# A survey of films that contain chlorine: computed density of states near the Fermi level, work function and mean nearest-neighbour distance

Calculations with the unnamed plane-wave code at the PBEsol level supply the density of states near the Fermi level, work function and mean nearest-neighbour distance of the 10 films that contain chlorine assembled in the table.

```
crystal,crystal structure,film,DOS within 0.2 eV of the Fermi level (states/eV per atom),work function (eV),mean nearest-neighbour distance (Å)
Ba3Ni3Cl4F14(11-20),–,"11 Å, Cl at the surface",0.322,5.91,2.0093
RbNaSbCl6(111),–,"12 Å, Na at the surface",0.370,5.88,2.6538
SmClO(100),P4/nmm,3.9 Å,2.035,5.61,2.4034
RbKSbCl6(111),–,"12 Å, K at the surface",0.373,5.42,2.7046
Rb2SbCl6(111),Fm-3m,5.8 Å,0.377,5.24,2.7039
CsRbSbCl6(111),–,"12 Å, Cs at the surface",0.377,5.06,2.7435
LiAuAsCl(010),Pmmn,14.3 Å,0.159,4.86,2.4632
ScCu2N2Cl(11-20),P-6m2,4.8 Å,0.762,4.72,1.9668
RbFeCl3(10-10),P6_3/mmc,12.2 Å,0.607,3.85,2.6137
Sr2FeClO3(100),P4/nmm,7.7 Å,0.199,3.60,2.2064
```

The highest density of states near the Fermi level in the set belongs to SmClO(100) (2.035 states/eV per atom), and the lowest to LiAuAsCl(010) (0.159 states/eV per atom). Within this table, the density of states near the Fermi level and the mean nearest-neighbour distance show no clear relation to each other.